This table holds net spin moment per atom and volume per atom of 13 crystals of space group P4/mmm that contain oxygen, all worked out by calculation in VASP with PBEsol.

| crystal | net moment per atom (μB) | volume per atom (Å³) |
|---|---|---|
| Eu2ZrTiO6 | 1.377 | 12.90 |
| Eu2TiSnO6 | 1.374 | 12.54 |
| BaEuTi2O6 | 0.680 | 12.14 |
| Sr2FeCoO6 | 0.590 | 10.84 |
| Sr2MnCoO6 | 0.521 | 10.81 |
| Ba2MnCrO6 | 0.498 | 11.89 |
| FePb2BiO6 | 0.360 | 13.61 |
| SrFeCO2 | 0.337 | 11.44 |
| Ba2RuPbO6 | 0.281 | 14.65 |
| BaTi3O6 | 0.168 | 11.74 |
| RuSnPb2O6 | 0.114 | 12.83 |
| Ca2VGeO6 | 0.082 | 10.60 |
| CrW2O9 | 0.022 | 13.16 |

At the top of the range in volume per atom stands Ba2RuPbO6, with 14.65 Å³. At the bottom stands Ca2VGeO6, with 10.60 Å³. No clear pattern links the net spin moment per atom to the volume per atom among these crystals. Among the crystals, the 3 that contain lead average 13.70 Å³ in volume per atom. The others average 11.81 Å³.

Calculations of this kind do not show whether all of these crystals can be made. Some exist only on paper.